The table lists 10 crystals of four elements. For each one it gives the elastic constant C13, maximum zone-centre phonon frequency without LO shift, Poisson's ratio and shear modulus. All values were calculated with PET-OMat-S in UPET.

```
crystal	C13 (GPa)	max. phonon at Γ, no LO shift (cm⁻¹)	Poisson's ratio	shear modulus (GPa)
NaLaAsI (P4/mmm)	11.5	168	0.2661	21
K2LiFeH6 (P4/mmm)	14.8	1650	0.1379	28
Ba2NiB6O12 (R-3)	29.2	1500	0.2620	35
MnCrBiP (P3m1)	33.8	327	0.2707	34
Zr2HfSiO8 (I-42m)	123.7	816	0.3944	48
Al3GaFeNi3 (P4mm)	140.6	358	0.3105	69
Hf2WMoN4 (P4mm)	164.0	590	0.3128	123
HfV2WN4 (P3m1)	169.7	640	0.2191	213
Ta2NbCN2 (P3m1)	170.2	664	0.2446	192
ZrHf4NbN6 (P3m1)	185.9	533	0.2762	133
```

The shear modulus ranges from 21 GPa for NaLaAsI up to 213 GPa for HfV2WN4. As a rule, the elastic constant C13 goes up with the shear modulus. It is a tendency, not a law. Not every crystal fits. HfV2WN4 has a higher shear modulus than ZrHf4NbN6, 213 GPa against 133 GPa. Yet its elastic constant C13 is lower, 169.7 GPa against 185.9 GPa.